**Maximum atomic spin moment and gap between filled and empty levels of point defects in crystals that contain hafnium**

Listed below are maximum atomic spin moment and gap between filled and empty levels of 13 point defects in crystals that contain hafnium. Every value was calculated with SCAN using VASP. The crystal structures were relaxed beforehand with another method, PBEsol.

\begin{tabular}{lrrrr}
\hline
crystal & crystal structure & defect & max. spin moment of an atom (μB) & gap between filled and empty levels (eV) \\
\hline
Sr2HfTiO6 & I4/m & 16.7\% N & 0.563 & 0.00 \\
Hf5SiN8 & F-43m & 20\% Al & 0.114 & 0.00 \\
HfTi3O8 & P2 & Ti vacancy (site 1 of 3), cell of 23 atoms & 0.679 & 0.06 \\
HfTiO4 & P2\_12\_12 & Hf vacancy, cell of 23 atoms & 0.642 & 0.03 \\
Zr3HfO8 & Amm2 & 6.25\% N & 0.497 & 0.88 \\
ZrHfO4 & P-4m2 & 6.25\% N, −1\% biaxial strain in the (001) plane & 0.485 & 0.78 \\
Ba2HfTiO6 & Pmm2 & 16.7\% N & 0.586 & 0.00 \\
Hf5GeN8 & Pm & 12.5\% C & 0.395 & 1.36 \\
Ba2ZrHfO6 & P4/mmm & 16.7\% N & 0.593 & 0.00 \\
Hf3TiO8 & I-42m & F interstitial, cell of 25 atoms & 0.475 & 1.80 \\
ZrHfTi2O8 & Pm & Sb-doped, cell of 24 atoms & 0.240 & 0.84 \\
HfWO5 & Pmm2 & 5\% N & 0.162 & 0.00 \\
HfO2 & P2\_1/c & 12.5\% N & 0.504 & 0.58 \\
\hline
\end{tabular}

Across the table, the maximum atomic spin moment and the gap between filled and empty levels vary without a clear connection.